## Point defects in crystals that contain selenium: maximum gap near the Fermi level and substitution energy

The table below lists the maximum gap near the Fermi level and substitution energy of 11 point defects in crystals that contain selenium, all calculated with HSE06 in the unnamed plane-wave code.

```
crystal      crystal structure                      defect  max. gap near the Fermi level (eV)  substitution energy (eV)
ZnCuAgSnSe4                I-4  Hf-doped, cell of 32 atoms                                1.17                     -2.27
CuBSe2                   I-42d   S-doped, cell of 32 atoms                                2.38                     -0.37
ScZrAgSe4                 Imma  Lu-doped, cell of 28 atoms                                0.99                     -0.24
GeSe2                    I-42d  Te-doped, cell of 48 atoms                                2.49                      0.46
Mo3Se4                     R-3  Te-doped, cell of 28 atoms                                1.43                      0.50
Bi2SeO2                 I4/mmm  Te-doped, cell of 25 atoms                                0.95                      0.53
In2SeS2                 I4_1md  Po-doped, cell of 40 atoms                                2.37                      0.73
CdSe                  wurtzite  Hg-doped, cell of 36 atoms                                1.42                      0.93
Mg2CdSeS2               Cmc2_1  Be-doped, cell of 36 atoms                                3.35                      1.27
Zn4CdTe4Se                Imm2  Ag-doped, cell of 50 atoms                                1.92                      1.81
Zn5Be2Se3S4                R3m  Sb-doped, cell of 42 atoms                                1.72                      3.22
```

I could not find any clear connection between the maximum gap near the Fermi level and the substitution energy in these crystals. If you separate out the 3 crystals that contain sulfur, their mean substitution energy is 1.74 eV, compared with 0.17 eV for the rest. The substitution energy ranges from -2.27 eV for Hf-doped ZnCuAgSnSe4 up to 3.22 eV for Sb-doped Zn5Be2Se3S4.

We treat the defects as neutral, and the energies assume atoms are exchanged with the pure elements.